Volume per atom and maximum atomic spin moment of crystals that contain scandium: calculated values

The table lists the volume per atom and maximum atomic spin moment of 7 crystals that contain scandium, as calculated at the PBE+U level with VASP. The column for the mean atomic mass is given by the formula and does not depend on the calculations.

```
crystal     structure  mean atomic mass (u)  volume per atom (Å³)  max. spin moment of an atom (μB)
ScMn3B4O12        R32                    22                  10.1                               4.1
Na2ScFeF7        Imma                    25                  14.2                               3.8
Ca3ScCrO6        R-3c                    28                  12.4                               2.9
ScMn4AlO7    P6_3/mmc                    31                  12.7                               4.6
ScV2InO8        P-3m1                    32                  14.3                               0.0
La3ScMn2O8       P4mm                    50                  14.3                               4.5
Ba3ScNiO6        R-3c                    56                  15.5                               1.5
```

The volume per atom ranges from 10.1 Å³ for ScMn3B4O12 to 15.5 Å³ for Ba3ScNiO6. A tendency is observed for the volume per atom to be larger where the mean atomic mass is higher. A departure from this tendency is seen for Ca3ScCrO6 and Na2ScFeF7. Although the mean atomic mass of Ca3ScCrO6 (28 u) is higher than that of Na2ScFeF7 (25 u), its volume per atom is smaller, at 12.4 Å³ against 14.2 Å³. The 3 crystals that contain manganese have a mean volume per atom of 12.4 Å³, while the mean for the others is 14.1 Å³.